### Band gap and volume per atom for crystals that contain strontium: calculated values

We computed band gap and volume per atom with r2SCAN in VASP for 17 crystals that contain strontium, and the table gives the results.

| crystal | band gap (eV) | volume per atom (Å³) |
|---|---|---|
| BaSrPb4 (P2/m) | 0.00 | 36.544 |
| SrAs2C (R-3m) | 1.02 | 34.060 |
| Sr2AuP (Cmcm) | 0.00 | 31.413 |
| SrAg2Sn2 (I4/mmm) | 0.00 | 25.628 |
| Na2SrSiS4 (I-4) | 3.08 | 24.893 |
| Ba3SrBi2O9 (P-3m1) | 0.60 | 16.687 |
| SrCu2P2 (I4/mmm) | 0.00 | 16.635 |
| Ba3SrZr2O8 (Amm2) | 3.66 | 16.595 |
| BaSrO4 (P4/mmm) | 3.07 | 15.406 |
| Sr2CuAuO4 (C2/m) | 1.31 | 15.091 |
| K2SrC2O6 (R-3m) | 4.51 | 14.934 |
| BaSr2Zr3O9 (P-3m1) | 3.81 | 14.497 |
| Sr2ZrRuO6 (I4/m) | 0.00 | 13.046 |
| Sr2HfRuO6 (P4/mbm) | 0.00 | 12.754 |
| SrMnInO4 (I4mm) | 0.00 | 12.486 |
| SrHfFe2O6 (R3) | 1.76 | 11.757 |
| SrAl2PbO6 (P4/mmm) | 0.00 | 10.733 |

Knowing the band gap of a crystal here tells you little about its volume per atom. Of all entries, BaSrPb4 has the largest volume per atom, at 36.544 Å³, and SrAl2PbO6 the smallest, at 10.733 Å³.

Calculations of this kind don't tell us whether all of these crystals can be made. Some of them exist only on paper.